The table lists 11 films that contain barium together with their electron affinity, surface energy and band gap, calculated with PBEsol in CP2K.

```
crystal          crystal structure    film  electron affinity (eV)  surface energy (J/m²)  band gap (eV)
BaTiSe3(11-20)                P3m1   6.8 Å                     3.7                 -0.003           1.28
BaSrHfTiO6(100)                I-4  11.4 Å                     3.4                  1.267           2.81
BaSn2PbS4(010)                C2/m   6.3 Å                     3.3                  0.566           0.63
Ba2LiReO6(110)               Fm-3m   5.7 Å                     3.2                  0.642           2.21
Ba2CaMoO6(110)               Fm-3m  11.8 Å                     3.0                  1.020           2.09
BaSrZr2O6(100)               I-42m  11.6 Å                     2.5                  1.226           3.43
Ba2PbO4(001)                I4/mmm   6.6 Å                     2.2                  0.617           1.79
BaCl2(111)                fluorite   4.2 Å                     2.0                  0.231           5.05
BaSrZrTiO6(100)                I-4   5.7 Å                     1.4                  1.009           3.62
BaCa2F6(10-10)               P-3m1  14.0 Å                     1.0                  0.582           5.74
Ba2HfO4(001)                I4/mmm  13.3 Å                     0.6                  0.552           3.16
```

The band gap and the electron affinity tend to move in opposite directions across the table. Of BaSrHfTiO6(100) and Ba2PbO4(001), it is BaSrHfTiO6(100) that has the larger band gap (2.81 eV, against 1.79 eV for Ba2PbO4(001)). Its electron affinity, however, is larger: 3.4 eV against 2.2 eV. Another case of this kind concerns BaCl2(111) and Ba2HfO4(001). Although the band gap of BaCl2(111) (5.05 eV) is larger than that of Ba2HfO4(001) (3.16 eV), the electron affinity of BaCl2(111), 2.0 eV, is larger than the 0.6 eV found for Ba2HfO4(001).